The table below lists the density of states near the Fermi level and work function of 10 films with (111) faces. All values were calculated with PBEsol in VASP 6.6.1.

| crystal | crystal structure | film | DOS within 0.2 eV of the Fermi level (states/eV per atom) | work function (eV) |
|---|---|---|---|---|
| Cu3Au(111) | – | 11 Å, Cu at the surface | 0.4 | 5.0 |
| Ni3As4P2(111) | – | 10 Å, P at the surface | 0.4 | 5.1 |
| AuSn2(111) | fluorite | 7.7 Å | 0.4 | 4.0 |
| Te(111) | Pm-3m | 3.6 Å | 0.8 | 4.1 |
| GdPt3(111) | – | 9 Å, Gd at the surface | 0.9 | 4.3 |
| Co(111) | fcc | 16.0 Å | 1.0 | 5.2 |
| AlFe3(111) | Cu3Au type | 4.2 Å | 1.1 | 4.9 |
| CoCu2(111) | fluorite | 12.5 Å | 1.6 | 4.9 |
| Ni(111) | – | 10 Å, Ni at the surface | 1.7 | 5.2 |
| Ti2Ni(111) | antifluorite | 6.7 Å | 2.0 | 3.0 |

Knowing the density of states near the Fermi level of a crystal in this table says little about its work function.